Calculations with HSE06@PBE in GPAW gave the band gaps listed here for 18 crystals that contain sodium. Before these calculations, all structures had been relaxed with r2SCAN. Unlike the other columns, the mean atomic mass follows directly from each formula.

```json
[
  {"crystal": "NaF", "structure": "rock salt", "mean atomic mass (u)": 20.99, "band gap (eV)": 8.7},
  {"crystal": "RbNaBeF4", "structure": "P6_3", "mean atomic mass (u)": 27.64, "band gap (eV)": 8.5},
  {"crystal": "Na2H3CO4F", "structure": "P2_1/m", "mean atomic mass (u)": 13.09, "band gap (eV)": 7.2},
  {"crystal": "NaCl", "structure": "rock salt", "mean atomic mass (u)": 29.22, "band gap (eV)": 6.5},
  {"crystal": "NaNbO3", "structure": "R-3", "mean atomic mass (u)": 32.78, "band gap (eV)": 6.1},
  {"crystal": "Na2ZnSiO4", "structure": "C222_1", "mean atomic mass (u)": 25.43, "band gap (eV)": 5.1},
  {"crystal": "NaH", "structure": "rock salt", "mean atomic mass (u)": 12.00, "band gap (eV)": 4.9},
  {"crystal": "KNaSb2O6", "structure": "R3", "mean atomic mass (u)": 40.16, "band gap (eV)": 4.5},
  {"crystal": "NaZr2BiO6", "structure": "R3", "mean atomic mass (u)": 51.04, "band gap (eV)": 4.5},
  {"crystal": "Cs2NaInCl6", "structure": "Fm-3m", "mean atomic mass (u)": 61.63, "band gap (eV)": 4.5},
  {"crystal": "NaTaO3", "structure": "Pnma", "mean atomic mass (u)": 50.39, "band gap (eV)": 4.1},
  {"crystal": "Rb3NaH4", "structure": "Fmm2", "mean atomic mass (u)": 35.43, "band gap (eV)": 3.6},
  {"crystal": "NaAgCl2", "structure": "P3m1", "mean atomic mass (u)": 50.44, "band gap (eV)": 3.5},
  {"crystal": "NaLaSn2O6", "structure": "Fm-3m", "mean atomic mass (u)": 49.53, "band gap (eV)": 3.5},
  {"crystal": "Na2SrSiS4", "structure": "P-42c", "mean atomic mass (u)": 36.24, "band gap (eV)": 3.2},
  {"crystal": "Cs2NaBiI6", "structure": "Fm-3m", "mean atomic mass (u)": 125.92, "band gap (eV)": 3.0},
  {"crystal": "NaAu3S2", "structure": "C2/m", "mean atomic mass (u)": 113.00, "band gap (eV)": 1.8},
  {"crystal": "Na2TaNbSe6", "structure": "R3", "mean atomic mass (u)": 79.37, "band gap (eV)": 1.5}
]
```

- Crystals with a larger band gap mostly have a lower mean atomic mass.
- Cs2NaInCl6 departs from this pattern relative to Na2SrSiS4. Its band gap is larger, 4.5 eV against 3.2 eV, while its mean atomic mass is higher, 61.63 u against 36.24 u.
- Averaged over the 3 crystals that contain fluorine, the band gap is 8.1 eV. For the rest it is 4.0 eV.
- Of all entries, NaF has the largest band gap (8.7 eV) and Na2TaNbSe6 the smallest (1.5 eV).